We take 6 crystals that contain titanium and compare their density, mean nearest-neighbour distance and minimum direct gap, calculated with TM using VASP.

```
crystal           structure  density (g/cm³)  mean nearest-neighbour distance (Å)  minimum direct gap (eV)
TiZnGaIr              F-43m           10.931                                 2.65                     0.68
MgTiGaIr              F-43m            9.374                                 2.68                     1.22
La2MgTiO6               R-3            6.108                                 2.06                     3.39
TiGeO3     cubic perovskite            4.840                                 2.09                     2.09
Ca2ZrTiO6            P4/mmm            4.073                                 2.12                     2.15
Ti2N2O               I4/mmm            3.248                                 1.90                     1.14
```

On the whole, the crystals with a larger mean nearest-neighbour distance are also the ones with a higher density. The trend fails for Ca2ZrTiO6 and La2MgTiO6. Ca2ZrTiO6 leads in mean nearest-neighbour distance, 2.12 Å to 2.06 Å, and yet its density of 4.073 g/cm³ is lower than the 6.108 g/cm³ of La2MgTiO6. TiZnGaIr has the highest density in the table, 10.931 g/cm³, while Ti2N2O has the lowest, 3.248 g/cm³.